## Density and mean nearest-neighbour distance for a set of crystals of three elements

Using the unnamed code with PBE, density and mean nearest-neighbour distance were computed for 12 crystals of three elements, and these values make up the table below. Only the mean atomic mass was obtained without calculation, simply from the formula.

| crystal | structure | mean atomic mass (u) | density (g/cm³) | mean nearest-neighbour distance (Å) |
|---|---|---|---|---|
| Hf3Ta3Sb2 | Pmm2 | 165 | 13.71 | 2.7861 |
| Pb4TeSe3 | R3m | 149 | 7.75 | 3.0317 |
| ZnCd3Te4 | P-43m | 114 | 5.50 | 2.7603 |
| Cu3AuSn4 | C2/m | 108 | 8.75 | 2.6402 |
| Ga3SbAs2 | Pm | 80 | 5.16 | 2.5156 |
| Fe7NiN2 | P4/mmm | 48 | 7.35 | 2.0434 |
| LiTaO3 | Cmcm | 47 | 5.44 | 1.9149 |
| SnTeO5 | Pnma | 47 | 4.15 | 1.8624 |
| ZnSnO3 | R-3 | 46 | 6.48 | 2.0531 |
| HfSiO4 | P-3m1 | 45 | 3.29 | 1.7497 |
| MgSnO2 | P4/nmm | 44 | 4.62 | 2.0716 |
| MgZn2O3 | P6_3mc | 34 | 4.58 | 1.9963 |

- Reading down the column, Pb4TeSe3 has the largest mean nearest-neighbour distance, 3.0317 Å, and HfSiO4 the smallest, 1.7497 Å.
- Density and mean nearest-neighbour distance tend to move together here, a higher density mostly coming with a larger mean nearest-neighbour distance.
- Against the tendency, Fe7NiN2 combines a higher density than Ga3SbAs2 (7.35 g/cm³ against 5.16 g/cm³) with a mean nearest-neighbour distance that is smaller (2.0434 Å against 2.5156 Å).
- Another exception appears with LiTaO3 and MgSnO2: LiTaO3 has the higher density (5.44 g/cm³ against 4.62 g/cm³), yet its mean nearest-neighbour distance is smaller than that of MgSnO2 (1.9149 Å against 2.0716 Å).
- For ZnCd3Te4 the density is 5.50 g/cm³, for LiTaO3 it is 5.44 g/cm³, nearly equal. Their mean nearest-neighbour distance, however, is 2.7603 Å and 1.9149 Å respectively.